**Single layers compared by ionisation energy and minimum direct gap**

The table lists ionisation energy and minimum direct gap for 17 single layers, all computed with HSE06@PBE in GPAW. Geometries come from an earlier relaxation with PBE.

```
crystal       ionisation energy (eV)  minimum direct gap (eV)
Ga3In3Te2Se4                   6.076                     2.13
Bi2S2O                         5.397                     1.30
PbCl2                          8.062                     4.69
MgAu2SiS4                      5.936                     2.82
Sn2BrN                         5.666                     1.19
Ga2S3                          7.094                     1.60
Si4Sn2As3P3                    5.837                     2.35
Bi4Se3S3                       6.192                     1.97
InBiS3                         7.064                     2.61
In3Se2S                        6.517                     2.23
SnPS3                          6.247                     2.49
GaSbTe3                        4.996                     0.79
PtSe2                          6.102                     2.02
GaN                            6.212                     3.73
SnBrN                          7.048                     2.30
BSb                            4.645                     0.60
ReMoS4                         5.062                     1.28
```

At 8.062 eV, the ionisation energy of PbCl2 is the highest here. The ionisation energy of BSb, 4.645 eV, is the lowest. Crystals with a higher ionisation energy mostly have a larger minimum direct gap too. An exception: Ga2S3 has a higher ionisation energy than MgAu2SiS4 (7.094 eV, 5.936 eV), and still its minimum direct gap is smaller (1.60 eV, 2.82 eV).